Calculated volume per atom, density and Poisson's ratio of crystals that contain copper

In this round I calculated volume per atom, density and Poisson's ratio for 13 crystals that contain copper using the unnamed plane-wave code with r2SCAN, and I list the values here. Mean atomic masses follow from the formulas alone. They are not output of the calculations.

| crystal | structure | mean atomic mass (u) | volume per atom (Å³) | density (g/cm³) | Poisson's ratio |
|---|---|---|---|---|---|
| Ta2CuIr | I4/mmm | 154 | 15.294 | 16.765 | 0.37 |
| Tl2CuAuO2 | C2/m | 117 | 21.897 | 8.864 | 0.39 |
| ErYCu2 | Heusler | 96 | 20.348 | 7.819 | 0.28 |
| InCuTeS | P1 | 85 | 25.464 | 5.511 | 0.32 |
| Cu2HgSiTeSeS2 | Cm | 78 | 22.181 | 5.862 | 0.33 |
| NiCuRu | P3m1 | 74 | 12.039 | 10.267 | 0.31 |
| NiCu2Ag | P4/mmm | 73 | 12.599 | 9.675 | 0.35 |
| AlCuRu2 | Pmm2 | 73 | 13.255 | 9.166 | 0.35 |
| Y3ScCu4 | Im-3m | 71 | 19.838 | 5.921 | 0.30 |
| Al5CuRuW | P4/mmm | 60 | 14.068 | 7.132 | 0.23 |
| NaCu2 | cubic Laves | 50 | 15.175 | 5.474 | 0.28 |
| ZnGaCuS3 | Cm | 49 | 18.952 | 4.305 | 0.30 |
| CuAgSi4P6 | Cm | 39 | 18.613 | 3.491 | 0.27 |

Tl2CuAuO2 comes out with the highest Poisson's ratio in the table, 0.39, while the lowest Poisson's ratio, 0.23, belongs to Al5CuRuW. On the whole, a higher Poisson's ratio is mostly found in the crystals whose mean atomic mass is higher. The trend does not hold for ErYCu2 and NiCu2Ag. Although the mean atomic mass of ErYCu2 is higher (96 u compared with 73 u), its Poisson's ratio of 0.28 is lower than the 0.35 of NiCu2Ag. InCuTeS and AlCuRu2 break the tendency as well. In my results InCuTeS has the higher mean atomic mass, 85 u against 73 u for AlCuRu2, while its Poisson's ratio of 0.32 is lower than the 0.35 I obtained for AlCuRu2.